For 8 crystals of the NiAs type, the density, volume per atom and lattice parameter c were calculated with GPAW 26.7.0 at the revPBE level. The results are given in the table.

```
crystal  density (g/cm³)  volume per atom (Å³)   c (Å)
YTe                  6.0                  30.1  7.7262
SnSe                 5.7                  29.0  7.5160
IrSn                12.9                  20.1  5.6697
TiSe                 6.0                  17.5  6.8506
TaCu                12.1                  16.8  4.7232
CoSe                 7.6                  15.0  5.2505
WC                  15.2                  10.7  5.7660
SiC                  3.9                   8.6  4.7828
```

The extremes of the lattice parameter c are given by YTe with 7.7262 Å at the upper end and by TaCu with 4.7232 Å at the lower end. Crystals with a larger lattice parameter c tend to have a larger volume per atom as well. WC goes against this: its lattice parameter c is larger than that of TaCu (5.7660 Å against 4.7232 Å), yet its volume per atom is smaller (10.7 Å³ against 16.8 Å³). Although IrSn and WC have almost equal lattice parameters c (5.6697 Å and 5.7660 Å), a clear difference in the volume per atom is found, with 20.1 Å³ against 10.7 Å³.